Distance to the site's neighbours, density of states near the Fermi level and change in volume per atom for point defects in crystals that contain cobalt

The distance to the site's neighbours, density of states near the Fermi level and change in volume per atom of 14 point defects in crystals that contain cobalt were calculated with r2SCAN+rVV10 in the unnamed plane-wave code and are listed below.

```
crystal      crystal structure                      defect  mean distance to neighbours (Å)  DOS within 0.4 eV of the Fermi level (states/eV per atom)  change in volume (%)
Co3W                  P6_3/mmc  Ti-doped, cell of 24 atoms                             2.53                                                      0.571                  −0.5
Zr6In2Co                 P-62m                      25% Mg                             3.12                                                      1.066                  −0.1
NbAlCo2                Heusler  Ga-doped, cell of 32 atoms                             2.58                                                      0.244                  −0.1
CoNi3Si2Ge2                 Pm                    12.5% Ga                             2.40                                                      0.289                  −0.1
AlFeCo2                Heusler  Ga-doped, cell of 32 atoms                             2.45                                                      0.380                   0.1
CoPdO2                    R-3m  Al-doped, cell of 28 atoms                             1.88                                                      0.163                   0.2
TiCoSi                   P-62m  Ni-doped, cell of 27 atoms                             2.62                                                      0.624                   0.2
TiCo2              cubic Laves  Nb-doped, cell of 24 atoms                             2.77                                                      1.322                   0.6
TaAlCoRu                  P4mm  Au-doped, cell of 32 atoms                             2.87                                                      0.589                   0.9
CoPtO2                    R-3m                    14.3% Ag                             2.09                                                      0.144                   0.9
Co3Si                 P6_3/mmc  As-doped, cell of 24 atoms                             2.45                                                      1.050                   1.0
FeCo2Si                Heusler  Zn-doped, cell of 32 atoms                             2.47                                                      0.410                   1.2
Al3Co                   P4/mmm  Au-doped, cell of 32 atoms                             2.64                                                      0.421                   1.9
CoSi2                 fluorite  Ga-doped, cell of 24 atoms                             2.49                                                      0.213                   3.2
```

Range of the distance to the site's neighbours: from 1.88 Å for Al-doped CoPdO2 to 3.12 Å for Zr6In2Co with 25% Mg. In most cases, the crystal with the higher density of states near the Fermi level also has the larger distance to the site's neighbours. Counterexample: As-doped Co3Si and Ga-doped NbAlCo2. Density of states near the Fermi level: 1.050 states/eV per atom and 0.244 states/eV per atom. Distance to the site's neighbours: 2.45 Å and 2.58 Å. So As-doped Co3Si has the higher density of states near the Fermi level and yet the smaller distance to the site's neighbours.